For 7 silicon vacancies, the table gives maximum shift of a host atom and defect formation energy. The values come from r2SCAN calculations that I run in VASP 6.6.1.

| crystal | crystal structure | defect | max. shift of a host atom (Å) | defect formation energy (eV) |
|---|---|---|---|---|
| Si3Sn | R3m | Si vacancy (next to 3 Si and 1 Sn), cell of 27 atoms | 2.17 | 2.3 |
| Zr2TiPtSi4 | Pm | Si vacancy (next to 2 Pt, 2 Si, 2 Ti and 3 Zr), cell of 31 atoms | 0.17 | 0.6 |
| YRu2Si2 | I4/mmm | Si vacancy, cell of 24 atoms | 0.09 | 4.9 |
| NbSi2C3 | P3m1 | Si vacancy (site 2 of 2), cell of 23 atoms | 0.22 | 5.0 |
| Hf2Si3C5 | P3m1 | Si vacancy (site 3 of 3), cell of 29 atoms | 0.37 | 6.8 |
| Si5Ge3 | Cmm2 | Si vacancy (site 3 of 3), cell of 31 atoms | 0.41 | 3.5 |
| Si15Ge | Amm2 | Si vacancy (site 7 of 8), cell of 31 atoms | 0.14 | 3.8 |

The Si vacancy in YRu2Si2 has the smallest maximum shift of a host atom, 0.09 Å, and the Si vacancy in Si3Sn the largest, 2.17 Å. I see no clear relation between the defect formation energy and the maximum shift of a host atom in this table.

All defects here are neutral. Their energies assume that atoms are exchanged with the pure elements.